Computed mean nearest-neighbour distance, minimum optical phonon frequency, density and maximum zone-centre phonon frequency without LO shift of crystals that contain titanium

For 13 crystals that contain titanium I calculated the mean nearest-neighbour distance, minimum optical phonon frequency, density and maximum zone-centre phonon frequency without LO shift with PET-OMat-S, running the calculations in UPET. The results are in the table that follows.

| crystal | structure | mean nearest-neighbour distance (Å) | min. optical phonon at Γ (cm⁻¹) | density (g/cm³) | max. phonon at Γ, no LO shift (cm⁻¹) |
|---|---|---|---|---|---|
| TiV3O8 | Pmmm | 1.936 | -92.3 | 4.375 | 770.3 |
| TiTa4NbC4 | C2/m | 2.175 | 92.0 | 11.886 | 678.6 |
| TiInO3 | R3c | 2.007 | -155.4 | 5.845 | 612.8 |
| ZrTiV2N4 | Pmm2 | 2.090 | -173.7 | 6.190 | 591.0 |
| TiAl2Ni | Pmc2_1 | 2.649 | 90.8 | 4.622 | 402.1 |
| Ti2TaRuSi4 | Pmmm | 2.527 | -148.8 | 6.933 | 392.9 |
| TiAlAs | Fdd2 | 2.645 | 114.2 | 5.183 | 359.6 |
| Ti2VSi | P4/mmm | 2.693 | 169.2 | 4.927 | 342.7 |
| TiAl2W | I4/mmm | 2.755 | 193.1 | 7.590 | 336.4 |
| Ti3Ru7W3 | R3m | 2.595 | -83.1 | 11.762 | 314.3 |
| TiGa | P4/mmm | 2.811 | 188.9 | 6.198 | 257.4 |
| TiTaCu2 | P4/mmm | 2.643 | 120.9 | 10.032 | 219.6 |
| TiGe3 | I4/mmm | 2.722 | 13.5 | 6.423 | 208.1 |

The highest minimum optical phonon frequency in the table belongs to TiAl2W, at 193.1 cm⁻¹, and the lowest to ZrTiV2N4, at -173.7 cm⁻¹. On the whole, the mean nearest-neighbour distance is larger where the minimum optical phonon frequency is higher, though not in every case. TiTaCu2 and TiGe3 go against this: with 120.9 cm⁻¹ against 13.5 cm⁻¹, TiTaCu2 has the higher minimum optical phonon frequency, while its mean nearest-neighbour distance (2.643 Å) is smaller than that of TiGe3 (2.722 Å).

A negative entry in this table of phonon frequencies stands for an imaginary frequency, and such a frequency tells us that the structure, as given, is not stable.